### Point defects in crystals that contain zirconium: outward shift of the neighbours and defect formation energy

The following table gives the outward shift of the neighbours and defect formation energy for 10 point defects in crystals that contain zirconium. The values are results of PBE calculations run in the unnamed plane-wave code.

| crystal | crystal structure | defect | mean outward shift of neighbours (Å) | defect formation energy (eV) |
|---|---|---|---|---|
| ZrTa3C4 | P2_1/m | C vacancy (next to 5 Ta and 1 Zr), cell of 31 atoms | 0.066 | 0.6 |
| Zr2HfTiSi4 | Pm | Hf vacancy, cell of 31 atoms | -0.084 | 3.5 |
| ZrTiInN | P-6m2 | In vacancy (next to 6 In and 6 Ti), cell of 31 atoms | -0.003 | 2.2 |
| ZrTi2C3 | P-3m1 | C vacancy (next to 3 Ti and 3 Zr), cell of 23 atoms | 0.071 | 1.0 |
| ZrHfSi2O8 | Pm | Si vacancy (site 2 of 2), cell of 23 atoms | 0.212 | 13.5 |
| Zr3NbO8 | Pmm2 | O vacancy (site 3 of 6), cell of 23 atoms | -0.145 | 5.0 |
| Zr3CN | R3c | Zr vacancy, cell of 29 atoms | 0.160 | 4.3 |
| ZrRu | CsCl type | Zr-on-Ru antisite, cell of 32 atoms | 0.056 | 1.1 |
| Zr8CN7 | C2/m | Zr vacancy (site 2 of 4), cell of 31 atoms | 0.103 | 3.0 |
| ZrTi3O8 | C222 | O vacancy (site 1 of 3), cell of 35 atoms | 0.257 | 4.5 |

Comparing the columns for defect formation energy and outward shift of the neighbours reveals no consistent trend. The outward shift of the neighbours ranges from -0.145 Å for the O vacancy in Zr3NbO8 to 0.257 Å for the O vacancy in ZrTi3O8. The defects are neutral, and their energies are for atoms exchanged with the pure elements.